**Crystals of space group Im-3m that contain cobalt: formation energy, density and lattice parameter a**

Calculated values of formation energy, density and lattice parameter a for 10 crystals of space group Im-3m that contain cobalt are collected in the table. The calculations used PBE in GPAW 26.7.0. The column of mean atomic mass follows from the formula alone.

| crystal | formation energy (eV/atom) | density (g/cm³) | mean atomic mass (u) | a (Å) |
|---|---|---|---|---|
| CoW7 | 0.1114 | 17.91 | 168 | 6.296 |
| CoRu7 | 0.5693 | 11.43 | 96 | 6.061 |
| Hf4Co7Ge6 | -0.5813 | 10.72 | 92 | 7.852 |
| Fe4Co3Ni | -0.0259 | 8.22 | 57 | 5.702 |
| AlGa3Co4 | -0.3338 | 8.18 | 59 | 5.765 |
| Fe7Co | -0.0229 | 8.07 | 56 | 5.700 |
| HfAl3Co4 | -0.5029 | 8.02 | 62 | 5.896 |
| Al3GaCo4 | -0.5013 | 6.82 | 48 | 5.731 |
| Al3FeCo4 | -0.4506 | 6.65 | 47 | 5.709 |
| Ga4Co | -0.1193 | 6.46 | 68 | 5.578 |

With 7.852 Å, Hf4Co7Ge6 has the largest lattice parameter a in the table, while Ga4Co has the smallest, 5.578 Å. In most cases, the density is higher where the lattice parameter a is larger. Compare HfAl3Co4 with Fe4Co3Ni: HfAl3Co4 has the larger lattice parameter a, 5.896 Å against 5.702 Å, and still its density (8.02 g/cm³) is lower than that of Fe4Co3Ni (8.22 g/cm³).